This table holds formation energy and density of 12 crystals that contain scandium. None of it is measured. I calculated everything with LDA in CP2K 2026.2. I took the mean atomic mass from the formula, not from the calculations.

| crystal | structure | formation energy (eV/atom) | density (g/cm³) | mean atomic mass (u) |
|---|---|---|---|---|
| Sc2O3 | C2/m | -3.87 | 3.98 | 27.58 |
| ScAlO3 | Cm | -3.51 | 3.84 | 23.99 |
| YSc4N5 | I4/m | -2.32 | 4.88 | 33.88 |
| KScSn2O6 | Amm2 | -2.18 | 5.44 | 41.75 |
| YSc4AlN6 | Cm | -2.15 | 4.80 | 31.65 |
| Y6ScAlN8 | C2/m | -2.02 | 5.78 | 44.84 |
| ScAl3N4 | P-43m | -1.74 | 3.41 | 22.74 |
| Sc4Te3Se3 | C2/m | -1.47 | 5.16 | 79.95 |
| YScIn2N4 | P1 | -1.12 | 7.01 | 52.44 |
| Sc4Sb3AsTe4Se8 | R3m | -0.82 | 5.81 | 88.11 |
| ScAgP2S6 | P-31c | -0.81 | 3.44 | 40.71 |
| ScBSb2 | P3m1 | 0.17 | 5.66 | 74.82 |

A higher mean atomic mass tends to go with a higher formation energy, though not in every case. Compare YSc4N5 and ScAl3N4. The mean atomic mass of YSc4N5 is higher (33.88 u against 22.74 u), but its formation energy, -2.32 eV/atom, is lower than that of ScAl3N4, -1.74 eV/atom. Sc4Te3Se3 and ScAgP2S6 break the tendency too. Sc4Te3Se3 has the higher mean atomic mass (79.95 u against 40.71 u), yet its formation energy is lower (-1.47 eV/atom against -0.81 eV/atom).